MACE was used to calculate distance to the site's neighbours, change in volume per atom and substitution energy at the MACE-MPA-0 level for 8 zinc-doped crystals, and the table reports the values obtained.

| crystal | crystal structure | defect | mean distance to neighbours (Å) | change in volume (%) | substitution energy (eV) |
|---|---|---|---|---|---|
| GaAlN2 | R3m | Zn-doped, cell of 28 atoms | 2.0247 | -0.1 | 1.55 |
| Al6As5P | Cm | Zn-doped, cell of 36 atoms | 2.4735 | 0.8 | 0.86 |
| Al2GaP3 | Cm | Zn-doped, cell of 24 atoms | 2.3878 | 0.5 | 0.81 |
| Mg5Hg3 | P6_3/mcm | Zn-doped, cell of 32 atoms | 3.0187 | -0.9 | 0.39 |
| Sc2Al | P6_3/mmc | Zn-doped, cell of 36 atoms | 3.0763 | -0.3 | 0.37 |
| AlGaSbAs | R3m | Zn-doped, cell of 28 atoms | 2.5734 | 0.1 | 0.31 |
| InIr3 | Cu3Au type | Zn-doped, cell of 32 atoms | 2.7389 | -1.1 | -0.18 |
| MgHgS2 | P-4m2 | Zn-doped, cell of 32 atoms | 2.3917 | -1.9 | -1.29 |

In general, where the substitution energy is higher, the change in volume per atom is larger too. Compare Zn-doped GaAlN2 (substitution energy 1.55 eV, change in volume per atom -0.1 %) with Zn-doped Al2GaP3 (substitution energy 0.81 eV, change in volume per atom 0.5 %). Here the crystal with the higher substitution energy has the smaller change in volume per atom.

The defects are neutral. Their energies refer to atoms exchanged with the pure elements.